The formation energy and lattice parameter a of crystals of the Cu3Au type that contain copper from calculation

Every value in the table below is a calculated one: GPAW was used with LDA to obtain the formation energy and lattice parameter a of 6 crystals of the Cu3Au type that contain copper.

```json
[
  {"crystal": "CuW3", "formation energy (eV/atom)": 0.2768, "a (Å)": 3.851},
  {"crystal": "FeCu3", "formation energy (eV/atom)": 0.2481, "a (Å)": 3.540},
  {"crystal": "Fe3Cu", "formation energy (eV/atom)": 0.1190, "a (Å)": 3.467},
  {"crystal": "Al3Cu", "formation energy (eV/atom)": -0.0394, "a (Å)": 3.859},
  {"crystal": "Cu3Au", "formation energy (eV/atom)": -0.0410, "a (Å)": 3.684},
  {"crystal": "Cu3Pt", "formation energy (eV/atom)": -0.1264, "a (Å)": 3.631}
]
```

We looked for a connection between lattice parameter a and formation energy in these data but found none that is clear. The lattice parameter a of CuW3, 3.851 Å, is close to the 3.859 Å of Al3Cu, but the two crystals are clearly apart in formation energy, with 0.2768 eV/atom and -0.0394 eV/atom. CuW3 stands out with the highest formation energy in the table (0.2768 eV/atom), while the lowest formation energy belongs to Cu3Pt (-0.1264 eV/atom).